Here we have 8 crystals of space group P4/nmm. For each one the table gives the formation energy, density and mean nearest-neighbour distance. These are calculated values, from r2SCAN+rVV10 runs in the unnamed code.

| crystal | formation energy (eV/atom) | density (g/cm³) | mean nearest-neighbour distance (Å) |
|---|---|---|---|
| ZnSnO2 | -1.338 | 6.21 | 2.053 |
| SnPbH4 | 0.406 | 6.93 | 2.111 |
| WS3 | -0.170 | 4.02 | 2.212 |
| LaBiS2O | -2.027 | 6.26 | 2.517 |
| AgPbBrO | -0.858 | 6.46 | 2.545 |
| ZrNiGe2 | -0.621 | 7.66 | 2.553 |
| NaCuSe | -0.710 | 4.99 | 2.667 |
| SiSnTe | 0.210 | 6.07 | 2.891 |

For SnPbH4 the formation energy is 0.406 eV/atom. No crystal in the table goes above that. For LaBiS2O it is -2.027 eV/atom, and none goes below. In this table, knowing the mean nearest-neighbour distance of a crystal tells you little about its formation energy. The two are not clearly linked.